# Table of maximum gap near the Fermi level and maximum atomic spin moment: point defects in crystals that contain tin

Calculated values of maximum gap near the Fermi level and maximum atomic spin moment are given below for 10 point defects in crystals that contain tin. All calculations used PBE and were run in VASP. Relaxed structures from PBEsol served as the starting point for these calculations.

```
crystal	crystal structure	defect	max. gap near the Fermi level (eV)	max. spin moment of an atom (μB)
GeSn3O8	Pmmm	Sn vacancy (site 1 of 3), cell of 23 atoms	1.09	0.48
Ge3SnO8	Cmmm	Ge vacancy (site 1 of 2), cell of 23 atoms	1.54	0.48
Ge3Sn3N8	P-6	C-doped, cell of 28 atoms	0.25	0.35
GeSnO4	Cmmm	Ge vacancy, cell of 23 atoms	1.49	0.47
Ba3Hf2SnO9	P-3m1	N-doped, cell of 30 atoms	3.01	0.50
Zr2AuIrSn2	R3m	Fe-doped, cell of 24 atoms	0.89	0.80
ZnSi2SnO7	C2	Sb-doped, cell of 33 atoms	1.94	0.21
SnO2	P4_2/mnm	Sn vacancy, cell of 23 atoms	1.18	0.56
Si2SnO6	C2	Sn vacancy, cell of 35 atoms	2.30	0.67
K4SnTe4	P-43m	Sn vacancy, cell of 35 atoms	0.91	0.33
```

The maximum gap near the Fermi level shows no clear dependence on the maximum atomic spin moment in these results. Splitting the table, the 7 crystals that contain oxygen give a mean maximum gap near the Fermi level of 1.79 eV and the others 0.68 eV.